# Computed elastic constant C44 and elastic constant C11 of some crystals of space group P6_3mc

Using LAMMPS 22 Jul 2025, the elastic constant C44 and elastic constant C11 of 14 crystals of space group P6_3mc were calculated with Stillinger-Weber. The results are set out in the table below.

```
crystal   C44 (GPa)  C11 (GPa)
Zn2HgS3        22.0      128.0
ZnSe           25.1      100.3
ZnHgSe2        17.4      100.4
Zn3HgTe4       16.8       80.9
Zn2CdTe3       16.9       84.5
ZnS            20.5      110.9
CdHgS2         29.4      110.0
HgCdTe2        15.4       66.6
Hg3TeSe2       15.3       69.7
Zn2HgTe3       15.0       79.1
HgZnTe2        13.7       77.6
Hg2SeS         19.2       89.7
ZnHg3S4        18.9      101.7
HgCdSe2        22.2       87.3
```

As a rule, though not always, the crystals whose elastic constant C44 is higher are also those whose elastic constant C11 is higher. The tendency has exceptions. One is HgCdSe2, which has a higher elastic constant C44 than ZnHg3S4 (22.2 GPa against 18.9 GPa) but an elastic constant C11 of 87.3 GPa, lower than the 101.7 GPa of ZnHg3S4.

The mean elastic constant C11 is 76.4 GPa for the 6 crystals that contain tellurium and 103.5 GPa for the rest of the table. Zn2HgS3 and HgCdSe2 have nearly the same elastic constant C44 (22.0 GPa and 22.2 GPa), but clearly different elastic constant C11 (128.0 GPa and 87.3 GPa).